Density and mean nearest-neighbour distance for a set of crystals that contain silicon

For 19 crystals that contain silicon, the density and mean nearest-neighbour distance were calculated with PET-MAD-S 1.6, using UPET, and the results are collected in the following table. The mean atomic mass is not a result of the calculations but follows directly from the chemical formula.

\begin{tabular}{lrrr}
\hline
crystal & density (g/cm³) & mean nearest-neighbour distance (Å) & mean atomic mass (u) \\
\hline
LaYPt4Si4 (P4mm) & 10.5 & 2.59 & 112.05 \\
ZrTaSiGe (Pmmm) & 8.9 & 2.65 & 93.22 \\
W2MoSi6 (Fmmm) & 8.8 & 2.58 & 70.24 \\
SiPb2 (fluorite) & 8.4 & 3.06 & 147.49 \\
ZrTi2TaSi4 (Fmmm) & 6.4 & 2.63 & 60.03 \\
TiNbSi2Ge2 (C2) & 6.3 & 2.58 & 57.03 \\
Y6Tl2SiC (Fm-3m) & 6.1 & 2.70 & 98.23 \\
HfSiGe3SnN8 (Pm) & 5.8 & 1.85 & 46.80 \\
Ti2Si3Ge (C222\_1) & 4.9 & 2.53 & 42.10 \\
Y5Si3Ge (P6\_3/mcm) & 4.7 & 2.94 & 66.82 \\
Nb2Si3C5 (R3m) & 4.6 & 1.95 & 33.01 \\
Ti3NiSi4 (Pmc2\_1) & 4.6 & 2.43 & 39.33 \\
Ba3Al3SiGe2 (R32) & 4.4 & 2.86 & 74.03 \\
Si5Ge6Sn (C2) & 4.3 & 2.42 & 57.91 \\
Si3Ge5 (P-43m) & 4.3 & 2.41 & 55.93 \\
Si3Sn2 (Cm) & 4.2 & 2.47 & 64.33 \\
Sc3Si6N11 (P4bm) & 3.4 & 1.78 & 22.87 \\
Si6GeC (P-42m) & 3.0 & 2.13 & 31.64 \\
CaAlSiH (P3m1) & 2.3 & 2.09 & 24.04 \\
\hline
\end{tabular}

The mean nearest-neighbour distance ranges from 1.78 Å for Sc3Si6N11 to 3.06 Å for SiPb2. A tendency can be seen in the table: where the mean nearest-neighbour distance is larger, the mean atomic mass is usually higher too.

An exception to this is found in Y5Si3Ge and LaYPt4Si4. The mean nearest-neighbour distance of Y5Si3Ge is larger (2.94 Å against 2.59 Å), yet its mean atomic mass is lower, at 66.82 u compared with 112.05 u. The crystals LaYPt4Si4 and TiNbSi2Ge2 have nearly the same mean nearest-neighbour distance (2.59 Å and 2.58 Å), yet their values of mean atomic mass differ clearly: 112.05 u against 57.03 u.